This report covers 18 films with (11-20) faces that contain iodine. Their band gap, surface energy and mean nearest-neighbour distance were obtained from PBEsol calculations carried out in VASP and are given in the following table.

\begin{tabular}{lrrrrr}
\hline
crystal & crystal structure & film & band gap (eV) & surface energy (J/m²) & mean nearest-neighbour distance (Å) \\
\hline
KIO3(11-20) & R3m & 9.2 Å & 2.9 & 0.23 & 2.02 \\
Hg2AsI(11-20) & R3m & 4.5 Å & 2.0 & 0.08 & 2.60 \\
Ag2IBr(11-20) & R3m & 6.7 Å & 1.9 & 0.07 & 2.66 \\
Zn2PI(11-20) & P3m1 & 8.1 Å & 1.9 & 0.32 & 2.36 \\
Zn2AsI(11-20) & P3m1 & 6.2 Å & 1.8 & 0.29 & 2.44 \\
AgAuI2(11-20) & R3m & 4.6 Å & 1.5 & 0.09 & 2.67 \\
Ca2IN(11-20) & R-3m & 3.8 Å & 1.4 & 0.44 & 2.46 \\
Cd2AsI(11-20) & R3m & 6.7 Å & 1.4 & 0.23 & 2.62 \\
Cd2PI(11-20) & P3m1 & 8.7 Å & 1.3 & 0.25 & 2.56 \\
KSr2AsI2(11-20) & P-6m2 & 9.0 Å & 0.8 & 0.40 & 3.15 \\
KMgNiIO6(11-20) & P312 & 10.4 Å & 0.5 & 0.56 & 1.95 \\
SrEuAsI(11-20) & R3m & 4.5 Å & 0.3 & 0.61 & 2.94 \\
La2Ni2I(11-20) & P-6m2 & 6.1 Å & 0.0 & 1.01 & 2.75 \\
ScCu2IN2(11-20) & P-6m2 & 8.1 Å & 0.0 & 0.60 & 2.08 \\
AgBiPI(11-20) & R3m & 6.1 Å & 0.0 & 0.32 & 2.62 \\
SrZrPI(11-20) & R3m & 6.0 Å & 0.0 & 0.68 & 2.74 \\
CoNiSbI(11-20) & P3m1 & 5.9 Å & 0.0 & 0.66 & 2.47 \\
Y3Si2I(11-20) & P-3m1 & 6.2 Å & 0.0 & 1.28 & 2.84 \\
\hline
\end{tabular}

In general, the larger the band gap, the lower the surface energy, with some exceptions. One departure from the trend concerns Zn2PI(11-20) and Cd2AsI(11-20). With a band gap of 1.9 eV, Zn2PI(11-20) lies above Cd2AsI(11-20) at 1.4 eV, but its surface energy, 0.32 J/m², is higher than that of Cd2AsI(11-20), 0.23 J/m². Likewise, KMgNiIO6(11-20) has a larger band gap than AgBiPI(11-20) (0.5 eV and 0.0 eV, respectively), while the surface energy of KMgNiIO6(11-20), 0.56 J/m², is higher than the value of 0.32 J/m² found for AgBiPI(11-20).